**Band gaps of crystals of space group P6_3mc**

The table below collects the band gaps for 15 crystals of space group P6_3mc, computed with LAK in VASP 6.6.1. For the structures, we used ones already relaxed with PBEsol, a separate method from the one used here. One column doesn't come from the calculations at all. The mean atomic mass follows directly from each formula.

```
crystal     band gap (eV)  mean atomic mass (u)
WN                   0.00                  98.9
ZnTe                 2.18                  96.5
ScTaInC              0.00                  88.2
In3As2P              0.89                  87.5
Cd2SeS               1.57                  84.0
MgTe                 3.42                  76.0
TaNbCN               0.00                  75.0
ZnSe                 2.45                  72.2
Sr2Li2AlSn           0.00                  55.8
ZnS                  3.33                  48.7
NbGaC2               0.44                  46.7
Mg2SeS               3.86                  39.9
NbSiC2               0.00                  36.3
LiAlPBr              0.00                  36.2
VSiC2                0.00                  25.8
```

Swap one element for the next one down its group, keep the rest, and the band gap decreases at every step: ZnS 3.33 eV, ZnSe 2.45 eV, ZnTe 2.18 eV. As for mean atomic mass and band gap, I can't see a clear link between them in these numbers.

Averaging the band gap over the 3 crystals that contain sulfur gives 2.92 eV. Over the others it gives 0.78 eV. Similar mean atomic mass doesn't mean similar band gap, as MgTe (76.0 u) and TaNbCN (75.0 u) show with a band gap of 3.42 eV and 0.00 eV respectively.